## Crystals of space group P-6m2 that contain selenium: minimum direct gap, lattice parameter a and density

The table below lists the minimum direct gap, lattice parameter a and density of 7 crystals of space group P-6m2 that contain selenium. All values were calculated with r2SCAN+D3(BJ)-ATM using the unnamed code.

| crystal | minimum direct gap (eV) | a (Å) | density (g/cm³) |
|---|---|---|---|
| WMoSe4 | 1.35 | 3.30 | 7.929 |
| WMoSe2S2 | 1.15 | 3.23 | 7.146 |
| GaInSe2 | 1.04 | 3.89 | 5.223 |
| WSeS | 0.95 | 3.23 | 8.391 |
| InSe | 0.84 | 4.03 | 5.409 |
| Na2LiCuSe2 | 0.83 | 4.16 | 3.926 |
| MoSeS | 0.82 | 3.24 | 5.907 |

- The lattice parameter a is almost the same for WSeS and MoSeS, at 3.23 Å and 3.24 Å. Their densities, 8.391 g/cm³ and 5.907 g/cm³, differ clearly.
- The lattice parameter a and the density tend to move in opposite directions: where the lattice parameter a is larger, the density is mostly lower.
- We should not read too much into this tendency. For WMoSe4 the lattice parameter a is 3.30 Å and for WMoSe2S2 it is 3.23 Å, so WMoSe4 has the larger lattice parameter a. Its density, however, is higher, at 7.929 g/cm³ against 7.146 g/cm³.
- Among the crystals, 3 contain sulfur. Their mean lattice parameter a is 3.23 Å, against 3.85 Å for the other crystals.